**Mean nearest-neighbour distance, surface energy and minimum direct gap for films with (10-10) faces**

Listed: mean nearest-neighbour distance, surface energy and minimum direct gap of 14 films with (10-10) faces. All values were calculated with PBEsol in VASP 6.6.1.

```
crystal	crystal structure	film	mean nearest-neighbour distance (Å)	surface energy (J/m²)	minimum direct gap (eV)
MgZnO2(10-10)	R-3m	4.3 Å	1.8943	1.985	0.9
Ga5InN6(10-10)	P31m	14.6 Å	1.9294	1.771	1.5
ScInN2(10-10)	R-3m	3.8 Å	2.1261	1.768	0.4
ScAl3In2N6(10-10)	P31m	4.9 Å	1.8937	1.707	1.1
Sc2AlGa3N6(10-10)	P31m	14.8 Å	1.9283	1.542	2.0
Sc2Al3InN6(10-10)	P31m	9.8 Å	1.9133	1.485	2.1
GaP(10-10)	wurtzite	16.6 Å	2.3268	0.754	1.4
Ga3As2P(10-10)	P6_3mc	6.8 Å	2.3655	0.619	1.1
MgS(10-10)	wurtzite	3.5 Å	2.3589	0.478	3.7
GaSb(10-10)	wurtzite	7.5 Å	2.6125	0.467	0.6
MgZn3Cd2S6(10-10)	P31m	5.9 Å	2.3144	0.435	2.5
KMgSb(10-10)	P6_3mc	8.3 Å	2.9465	0.355	0.8
GaInS3(10-10)	R32	7.3 Å	2.3499	0.117	1.5
Cs2MgCdBr6(10-10)	P-3m1	19.7 Å	2.8872	0.086	3.3
```

A higher surface energy tends to go with a smaller mean nearest-neighbour distance, though not in every case. An exception is ScInN2(10-10): its surface energy is higher than that of Sc2Al3InN6(10-10) (1.768 J/m² against 1.485 J/m²), yet its mean nearest-neighbour distance is larger (2.1261 Å against 1.9133 Å).

A further exception is found for Ga3As2P(10-10) and MgZn3Cd2S6(10-10): Ga3As2P(10-10) has the higher surface energy (0.619 J/m² against 0.435 J/m²), yet its mean nearest-neighbour distance is larger than that of MgZn3Cd2S6(10-10) (2.3655 Å against 2.3144 Å). The mean nearest-neighbour distance of KMgSb(10-10), 2.9465 Å, is the largest mean nearest-neighbour distance in the table. At the other end stands ScAl3In2N6(10-10) with 1.8937 Å.